The rows hold 17 crystals of space group R3. Their densities are calculated values, obtained with PBE in VASP. The mean atomic masses need no calculation. The formulas fix them. PBE usually overestimates volumes slightly. The densities are then slightly underestimated.

```
crystal   density (g/cm³)  mean atomic mass (u)
NiPt3Si4             10.9                  94.5
FeCo3Ge4              8.7                  65.4
Fe3CoGe4              8.5                  64.6
In                    6.3                 114.8
GeSn3O                6.2                  89.0
Ga6H                  5.8                  59.9
TiNi3Si4              5.6                  42.0
ScSb3S                4.8                  88.5
Ti3NiSi4              4.6                  39.3
As3P                  4.6                  63.9
Al3GaO6               4.5                  24.7
Al5InAs6              4.0                  58.3
Si4Ge3                3.6                  47.2
Si4Se3                3.4                  49.9
Al3BP4                2.7                  27.0
WH3Cl4                2.7                  41.1
Mg3BeS                1.7                  22.8
```

NiPt3Si4 has the highest density in the table, 10.9 g/cm³. Mg3BeS has the lowest density, 1.7 g/cm³. Sort the rows by density, and the mean atomic mass mostly rises along with it. Ti3NiSi4 breaks the tendency. With 4.6 g/cm³, its density is higher than the 3.4 g/cm³ of Si4Se3. Its mean atomic mass of 39.3 u is lower than the 49.9 u of Si4Se3. The density of Si4Se3 is below that of Ti3NiSi4, though Si4Se3 has the heavier atoms. Each atom of Si4Se3 takes 24.4 Å³, against 14.3 Å³. Since density is mean atomic mass divided by volume per atom, that is the whole reason.